Below are 14 point defects in crystals that contain aluminium with their density of states near the Fermi level, maximum shift of a host atom and outward shift of the neighbours. All values were calculated with PBEsol using Quantum ESPRESSO.

<table>
<tr><th>crystal</th><th>crystal structure</th><th>defect</th><th>DOS within 0.4 eV of the Fermi level (states/eV per atom)</th><th>max. shift of a host atom (Å)</th><th>mean outward shift of neighbours (Å)</th></tr>
<tr><td>Nb3AlC2</td><td>P6_3/mmc</td><td>Nb vacancy (3-fold site), cell of 47 atoms</td><td>0.304</td><td>0.091</td><td>-0.01</td></tr>
<tr><td>TiAlNi2</td><td>Heusler</td><td>Ti vacancy, cell of 31 atoms</td><td>0.770</td><td>0.048</td><td>0.03</td></tr>
<tr><td>Al2CuRh</td><td>Pmm2</td><td>Rh-on-Al antisite (next to 6 Cu and 2 Rh), cell of 24 atoms</td><td>0.358</td><td>0.216</td><td>0.11</td></tr>
<tr><td>Al3Ru2</td><td>I4/mmm</td><td>Al vacancy (next to 9 Al and 5 Ru), cell of 44 atoms</td><td>0.388</td><td>0.249</td><td>-0.04</td></tr>
<tr><td>Sc3AlN</td><td>Pm-3m</td><td>Al-on-N antisite, cell of 40 atoms</td><td>0.470</td><td>0.177</td><td>0.18</td></tr>
<tr><td>Ti2Al5</td><td>R-3m</td><td>Al-on-Ti antisite, cell of 28 atoms</td><td>0.617</td><td>0.063</td><td>-0.01</td></tr>
<tr><td>Al2Cu</td><td>antifluorite</td><td>Cu vacancy, cell of 23 atoms</td><td>0.304</td><td>0.029</td><td>-0.03</td></tr>
<tr><td>LiAl2Pt</td><td>Heusler</td><td>Al-on-Pt antisite, cell of 32 atoms</td><td>0.196</td><td>0.093</td><td>0.09</td></tr>
<tr><td>TaAlSiC</td><td>R3m</td><td>Ta vacancy, cell of 27 atoms</td><td>0.291</td><td>0.459</td><td>0.04</td></tr>
<tr><td>Al2CoRu</td><td>Heusler</td><td>Al-on-Ru antisite, cell of 32 atoms</td><td>0.372</td><td>0.089</td><td>0.09</td></tr>
<tr><td>Al5W</td><td>P6_322</td><td>W vacancy, cell of 35 atoms</td><td>0.269</td><td>0.049</td><td>0.00</td></tr>
<tr><td>Al4CuRu</td><td>R-3m</td><td>Al vacancy (10-fold site), cell of 23 atoms</td><td>0.441</td><td>0.344</td><td>-0.06</td></tr>
<tr><td>Ti2AlC</td><td>P6_3/mmc</td><td>Al-on-C antisite, cell of 32 atoms</td><td>0.478</td><td>0.257</td><td>0.26</td></tr>
<tr><td>TiNb2AlC2</td><td>P3m1</td><td>Al vacancy (next to 6 Al, 3 Nb and 3 Ti), cell of 47 atoms</td><td>0.435</td><td>0.084</td><td>-0.01</td></tr>
</table>

The Ta vacancy in TaAlSiC has the largest maximum shift of a host atom (0.459 Å), while the Cu vacancy in Al2Cu has the smallest maximum shift of a host atom (0.029 Å). The data show no evident relation between the outward shift of the neighbours and the maximum shift of a host atom.